**Calculated values of maximum gap near the Fermi level and maximum atomic spin moment for point defects in crystals that contain phosphorus**

Using SIESTA 5.4.2 with LDA, I obtained the maximum gap near the Fermi level and maximum atomic spin moment of 6 point defects in crystals that contain phosphorus, listed in the table below. The crystal structures had been relaxed with PBEsol before these calculations.

\begin{tabular}{lrrrr}
\hline
crystal & crystal structure & defect & max. gap near the Fermi level (eV) & max. spin moment of an atom (μB) \\
\hline
InCuSn2P4 & I-4 & Sn vacancy (site 1 of 2), cell of 31 atoms & 0.225 & 0.00 \\
GaBAsP & R3m & P vacancy, −1.2\% biaxial strain in the (0001) plane, cell of 27 atoms & 0.745 & 0.37 \\
Ba3Sr3P4O16 & C2/m & N-doped, cell of 26 atoms & 4.219 & 0.63 \\
BaLiP & P-62m & C-doped, cell of 27 atoms & 0.905 & 0.65 \\
Al3AsP2 & C222 & Ti-doped, cell of 24 atoms & 1.098 & 0.81 \\
NaPF6 & R-3 & P vacancy, cell of 31 atoms & 5.593 & 0.82 \\
\hline
\end{tabular}

As a rule, though with some exceptions, I find a larger maximum gap near the Fermi level for crystals whose maximum atomic spin moment is larger. This does not hold for C-doped BaLiP and N-doped Ba3Sr3P4O16. Although the maximum atomic spin moment of C-doped BaLiP is larger (0.65 μB compared with 0.63 μB), its maximum gap near the Fermi level of 0.905 eV is smaller than the 4.219 eV of N-doped Ba3Sr3P4O16. Although their maximum atomic spin moments are almost equal, at 0.81 μB for Ti-doped Al3AsP2 and 0.82 μB for the P vacancy in NaPF6, the maximum gap near the Fermi level differs clearly: 1.098 eV against 5.593 eV.